Point defects in crystals that contain germanium compared by change in volume per atom and distance to the site's neighbours

This entry collects calculated values of the change in volume per atom and distance to the site's neighbours for 13 point defects in crystals that contain germanium. All calculations were carried out in UPET 0.3.1 at the PET-OMAD-S level.

```
crystal     crystal structure                      defect  change in volume (%)  mean distance to neighbours (Å)
SiGeO4                   Cmmm   B-doped, cell of 24 atoms                   0.1                            1.947
GeC                      Imm2  Ga-doped, cell of 30 atoms                  -1.3                            1.994
Ge3C                      R3m                     8.33% P                  -0.8                            2.041
GeN2                     Pa-3                     3.12% F                   1.0                            2.047
Ti2GeC               P6_3/mmc  Zr-doped, cell of 32 atoms                   1.6                            2.229
Si2Ge                      Cm                     12.5% P                  -1.0                            2.350
Si5Ge                    P3m1  As-doped, cell of 36 atoms                   0.0                            2.418
SiGe6                    C2/m                      25% Ga                   0.4                            2.421
YCo2Ge2                I4/mmm  In-doped, cell of 25 atoms                   2.3                            2.504
PdGe                     Pnma                      25% Si                  -2.0                            2.600
Ge4Sn                     R3m  Sb-doped, cell of 30 atoms                   0.5                            2.646
SiGe                      R3m  Bi-doped, cell of 42 atoms                   1.8                            2.674
TiNbSi2Ge2                 C2                       25% W                  -1.0                            2.705
```

With 2.705 Å, TiNbSi2Ge2 with 25% W shows the largest distance to the site's neighbours of the set, while B-doped SiGeO4, with 1.947 Å, shows the smallest. No consistent relation between the change in volume per atom and the distance to the site's neighbours can be seen in these data. A mean distance to the site's neighbours of 2.088 Å is found for the 3 entries that contain carbon, compared with 2.431 Å for the rest of the table.